### Volume per atom and formation energy for crystals that contain tungsten

For 13 crystals that contain tungsten we calculated the volume per atom and formation energy with PBEsol in VASP. The values are set out in the following table.

| crystal | structure | volume per atom (Å³) | formation energy (eV/atom) |
|---|---|---|---|
| WMoN2 | C2/m | 9.885 | -0.5265 |
| ZrW2N3 | Cmc2_1 | 10.598 | -0.8132 |
| Nb3Ir4WSi4 | Pm | 14.468 | -0.7881 |
| ZrHfW2O8 | P2/m | 11.912 | -2.5786 |
| TaNbWP3 | Amm2 | 15.066 | -0.8798 |
| WMoN2 | Imm2 | 9.885 | -0.4330 |
| WMoSi2Ge2 | C2/m | 14.103 | -0.3070 |
| Al6Pt6W | Cm | 15.883 | -0.6152 |
| Re6WMo | P-6m2 | 14.857 | 0.1323 |
| TaNbW4 | Cmmm | 16.217 | -0.0668 |
| WSeO6 | P4cc | 12.525 | -1.1802 |
| RuWO5 | I4mm | 16.863 | -1.3988 |
| WMoSO3 | Amm2 | 12.502 | -1.4904 |

The volume per atom shows no clear dependence on the formation energy in these results. Splitting the table, the 4 crystals that contain oxygen give a mean formation energy of -1.6620 eV/atom and the others -0.4775 eV/atom.

Whether each of these crystals can actually be prepared is not shown by such calculations, and some of them are purely hypothetical.